Calculated mean nearest-neighbour distance and effective electron mass of crystals that contain gallium

Using LDA in CP2K 2026.2, the mean nearest-neighbour distance and effective electron mass were calculated for 18 crystals that contain gallium, and these values make up the table below.

| crystal | structure | mean nearest-neighbour distance (Å) | electron mass (mₑ) |
|---|---|---|---|
| YScGa2N4 | Cm | 2.09 | 0.391 |
| Al5Ga3As8 | P3m1 | 2.43 | 0.116 |
| ScAl2GaN4 | P-42m | 1.92 | 0.899 |
| Al2GaInSb4 | Cm | 2.65 | 0.054 |
| GaSe | P-6m2 | 2.43 | 0.097 |
| AlGaInSb3 | Cm | 2.65 | 0.028 |
| Al2GaIn2N5 | Cm | 1.94 | 0.181 |
| Al2Ga3P5 | R3m | 2.34 | 0.352 |
| Ga2SeS | P-6m2 | 2.38 | 0.150 |
| Ga3In2P5 | R3m | 2.38 | 0.102 |
| Al3GaTeSeS2 | P1 | 2.35 | 0.423 |
| Ga8Te2Se3S3 | P3m1 | 2.43 | 0.111 |
| GaCd2AgS4 | I-42m | 2.36 | 0.105 |
| Ga2TeSe | P6_3mc | 2.48 | 0.083 |
| Al4GaN5 | R3m | 1.88 | 0.372 |
| Sc2AlGaAs4 | Amm2 | 2.49 | 0.381 |
| Al3Ga2InN6 | Cm | 1.91 | 0.242 |
| Ga3B2P5 | R3m | 2.11 | 0.341 |

ScAl2GaN4 and Al2GaIn2N5 have nearly the same mean nearest-neighbour distance (1.92 Å and 1.94 Å), but their effective electron mass differs clearly, being 0.899 mₑ for ScAl2GaN4 and 0.181 mₑ for Al2GaIn2N5. In most cases, the crystals with a larger mean nearest-neighbour distance are the ones whose effective electron mass is smaller, so the two properties tend to change in opposite directions. Sc2AlGaAs4 does not follow this trend, however: its mean nearest-neighbour distance is larger than that of GaCd2AgS4 (2.49 Å against 2.36 Å), yet its effective electron mass, 0.381 mₑ, is larger than the 0.105 mₑ of GaCd2AgS4. Another case that goes against the trend involves Al3GaTeSeS2 and Al3Ga2InN6, where the mean nearest-neighbour distance of Al3GaTeSeS2 (2.35 Å) is larger than that of Al3Ga2InN6 (1.91 Å), while the effective electron mass of Al3GaTeSeS2, at 0.423 mₑ, is larger than that of Al3Ga2InN6, at 0.242 mₑ.